## Maximum gap near the Fermi level, distance to the site's neighbours and maximum atomic spin moment across point defects in crystals that contain hafnium

Let's look at 7 point defects in crystals that contain hafnium. We use the unnamed code with HSE06 to calculate their maximum gap near the Fermi level, distance to the site's neighbours and maximum atomic spin moment, and the table sums them up.

```
crystal    crystal structure                      defect  max. gap near the Fermi level (eV)  mean distance to neighbours (Å)  max. spin moment of an atom (μB)
Hf2CN4                 P-3m1  Bi-doped, cell of 28 atoms                                 2.2                             2.20                             0.172
HfO2                P4_2/nmc                       25% V                                 2.7                             1.81                             0.815
HfNb3O6                  R-3  Br-doped, cell of 40 atoms                                 0.9                             2.64                             0.354
HfPbO3                   R3c  Al-doped, cell of 30 atoms                                 2.3                             2.01                             0.181
Sr2Hf3O8                C2/m   P-doped, cell of 26 atoms                                 2.1                             2.60                             0.533
La2MgHfO6             P2_1/c   N-doped, cell of 40 atoms                                 3.1                             2.15                             0.708
HfSiO4              I4_1/amd                     12.5% V                                 3.6                             2.10                             0.961
```

Of all these crystals, Br-doped HfNb3O6 shows the smallest maximum gap near the Fermi level at 0.9 eV, while HfSiO4 with 12.5% V reaches 3.6 eV, the largest maximum gap near the Fermi level here. If we compare any two crystals, the one with the larger maximum gap near the Fermi level most often has the smaller distance to the site's neighbours. Not every pair follows it. N-doped La2MgHfO6 has a maximum gap near the Fermi level of 3.1 eV and Al-doped HfPbO3 one of 2.3 eV, but the distance to the site's neighbours of N-doped La2MgHfO6 is 2.15 Å, which is larger than the 2.01 Å of Al-doped HfPbO3. Another pair that doesn't fit is HfSiO4 with 12.5% V and HfO2 with 25% V. If you put their numbers side by side, the maximum gap near the Fermi level is 3.6 eV for HfSiO4 with 12.5% V and 2.7 eV for HfO2 with 25% V, so HfSiO4 with 12.5% V has the larger maximum gap near the Fermi level. The distance to the site's neighbours, though, is 2.10 Å for HfSiO4 with 12.5% V and 1.81 Å for HfO2 with 25% V, which makes it larger for HfSiO4 with 12.5% V.